# Films that contain titanium: work function, mean nearest-neighbour distance and density of states near the Fermi level

This entry recorded the work function, mean nearest-neighbour distance and density of states near the Fermi level of 14 films that contain titanium. All values were calculated at the PBEsol level with Quantum ESPRESSO.

```
crystal         crystal structure                     film  work function (eV)  mean nearest-neighbour distance (Å)  DOS within 0.2 eV of the Fermi level (states/eV per atom)
TiCrO4(100)                  Cmmm                   12.7 Å               6.296                                 1.83                                                        0.4
Ti3CrFe2(110)                   –  12 Å, Cr at the surface               4.877                                 2.52                                                        0.8
TiTa(010)                    Cmmm                    6.9 Å               4.777                                 2.72                                                        1.7
TiTaSi2(11-20)                  –   7 Å, Si at the surface               4.579                                 2.49                                                        0.8
TiPdGe(10-10)               P-62m                   18.9 Å               4.417                                 2.54                                                        0.5
Ti2NbW3C6(010)               C2/m                    9.2 Å               4.385                                 2.10                                                        0.4
Ti2AlMo(110)              Heusler                    4.4 Å               4.269                                 2.57                                                        1.6
TiAl(110)                  P4/mmm                    8.0 Å               4.126                                 2.75                                                        1.1
Ti2O(10-10)             CdI2 type                    7.7 Å               3.661                                 2.04                                                        1.4
Ti4CN(100)                  I-4m2                    4.2 Å               3.607                                 2.06                                                        0.8
TiMoN(110)                   Imma                    7.4 Å               3.487                                 1.98                                                        0.7
Ti4VN5(001)                  Immm                   22.2 Å               3.262                                 2.06                                                        0.5
Ti2BC(100)                      –   9 Å, Ti at the surface               3.212                                 2.00                                                        0.4
LiTiO2(001)              I4_1/amd                    6.3 Å               2.354                                 1.99                                                        0.2
```

No crystal in the table exceeded TiAl(110) in mean nearest-neighbour distance, which came to 2.75 Å, and none fell below TiCrO4(100), at 1.83 Å. Crystals with a larger mean nearest-neighbour distance tended to have a higher density of states near the Fermi level as well.

An exception was TiPdGe(10-10): its mean nearest-neighbour distance of 2.54 Å was larger than the 2.04 Å of Ti2O(10-10), yet its density of states near the Fermi level, 0.5 states/eV per atom, was lower than that of Ti2O(10-10), 1.4 states/eV per atom. Ti2NbW3C6(010) and TiMoN(110) likewise did not follow the tendency: with 2.10 Å against 1.98 Å, Ti2NbW3C6(010) had the larger mean nearest-neighbour distance, while its density of states near the Fermi level was lower, at 0.4 states/eV per atom against 0.7 states/eV per atom for TiMoN(110).